## Band gap, mean nearest-neighbour distance and density for a set of crystals that contain oxygen

Table entries give the band gap, mean nearest-neighbour distance and density for 10 crystals that contain oxygen. These values come from RPBE+D3 calculations carried out in GPAW 26.7.0. The column of mean atomic masses is derived from the formula, not from the calculations.

```
crystal    structure  band gap (eV)  mean atomic mass (u)  mean nearest-neighbour distance (Å)  density (g/cm³)
NaLiCl2O8       Amm2            5.6                    19                                1.607             2.37
SiO2          rutile            5.0                    20                                1.783             4.10
NaClO4          Cmcm            5.5                    20                                1.635             2.36
CaO        rock salt            3.8                    28                                2.423             3.27
Al2GaInO6         R3            2.9                    33                                1.931             5.52
GeO2          rutile            1.2                    35                                1.904             5.94
ZnO         wurtzite            0.8                    41                                2.006             5.42
Ca2SeO        P4/mmm            2.1                    44                                2.774             3.40
KLaSn2O6      P4/mmm            1.2                    51                                2.211             6.11
LiBiO3          R-3c            0.7                    53                                1.986             7.07
```

In general, the mean atomic mass rises with the mean nearest-neighbour distance, though not in every case. The tendency does not hold for CaO and LiBiO3. Of the two, CaO has the larger mean nearest-neighbour distance, at 2.423 Å compared with 1.986 Å. Its mean atomic mass, however, is lower: 28 u compared with 53 u. The mean nearest-neighbour distance ranges from 1.607 Å for NaLiCl2O8 to 2.774 Å for Ca2SeO.